This data set contains 12 point defects in crystals that contain indium. For each, the unnamed code with r2SCAN provides the calculated density of states near the Fermi level, defect formation energy and outward shift of the neighbours.

| crystal | crystal structure | defect | DOS within 0.4 eV of the Fermi level (states/eV per atom) | defect formation energy (eV) | mean outward shift of neighbours (Å) |
|---|---|---|---|---|---|
| Li2In2Ag | R3m | Li-on-Ag antisite, cell of 35 atoms | 0.2 | -0.5 | 0.019 |
| Ga6InSb5As2 | R3m | As-on-Sb antisite (site 2 of 5), cell of 42 atoms | 0.0 | -0.3 | -0.137 |
| Nb15In | Pm-3m | In-on-Nb antisite (site 2 of 4), cell of 32 atoms | 1.0 | -0.3 | 0.029 |
| In2Ag3Au3 | Pmm2 | Ag-on-Au antisite (next to 6 Ag and 6 Au), cell of 32 atoms | 0.3 | 0.0 | -0.003 |
| InP | rock salt | In-on-P antisite, cell of 32 atoms | 0.3 | 0.3 | 0.190 |
| Ac3In | P6_3/mmc | Ac vacancy, cell of 23 atoms | 1.1 | 0.6 | -0.116 |
| Mg3ZnIn2 | P-62m | In vacancy, cell of 35 atoms | 0.4 | 0.6 | -0.068 |
| In4CuAg | I422 | Cu-on-In antisite, cell of 24 atoms | 0.4 | 0.7 | -0.037 |
| Ca2In8Ag | P4/mmm | Ca vacancy, cell of 32 atoms | 0.4 | 1.8 | -0.115 |
| ScNbInC | P6_3mc | Nb-on-In antisite, cell of 32 atoms | 0.5 | 2.1 | -0.014 |
| Al3In3Sb2AsP3 | Pmm2 | P vacancy (next to 3 Al and 1 In), cell of 47 atoms | 0.1 | 3.3 | -0.452 |
| Y3Sc2InP6 | P3m1 | Y vacancy (site 3 of 3), cell of 47 atoms | 0.3 | 6.6 | 0.050 |

The P vacancy in Al3In3Sb2AsP3 shows the smallest outward shift of the neighbours (-0.452 Å), while the In-on-P antisite in InP shows the largest (0.190 Å). Across these crystals, the outward shift of the neighbours and the defect formation energy do not relate in any obvious pattern.

The defects are neutral, and their energies refer to atoms exchanged with the pure elements.